The values of mean nearest-neighbour distance and band gap shown here for 8 crystals that contain magnesium were obtained from calculations with PBE, run in the unnamed plane-wave code. The mean atomic mass comes straight from the formula. It is not an output of the calculations.

\begin{tabular}{lrrr}
\hline
crystal & mean nearest-neighbour distance (Å) & mean atomic mass (u) & band gap (eV) \\
\hline
MgZnCd2Te4 (Amm2) & 2.761 & 103.1 & 0.91 \\
MgPd3 (Cu3Au type) & 2.807 & 85.9 & 0.00 \\
MgTe (rock salt) & 2.988 & 76.0 & 0.44 \\
Mg2Sn2As3 (R3m) & 2.746 & 73.0 & 0.00 \\
MgPb2F6 (I4/mmm) & 2.221 & 61.4 & 4.67 \\
Li2MgHg (P4/mmm) & 2.985 & 59.7 & 0.00 \\
Mg2CdO3 (P-3m1) & 2.182 & 34.8 & 1.95 \\
ScAlMgO4 (R3m) & 1.945 & 22.9 & 4.23 \\
\hline
\end{tabular}

MgPb2F6 and Mg2CdO3 have nearly equal mean nearest-neighbour distance, 2.221 Å and 2.182 Å. Yet for MgPb2F6 the band gap is 4.67 eV, and for Mg2CdO3 it is 1.95 eV. Now compare mean nearest-neighbour distance and band gap. Crystals with a larger mean nearest-neighbour distance mostly have a smaller band gap. This is a tendency, not a strict rule. The trend does not hold for every pair. Compare MgTe with MgPd3. The mean nearest-neighbour distance of MgTe is 2.988 Å, that of MgPd3 is 2.807 Å. But the band gap of MgTe is larger, at 0.44 eV against 0.00 eV.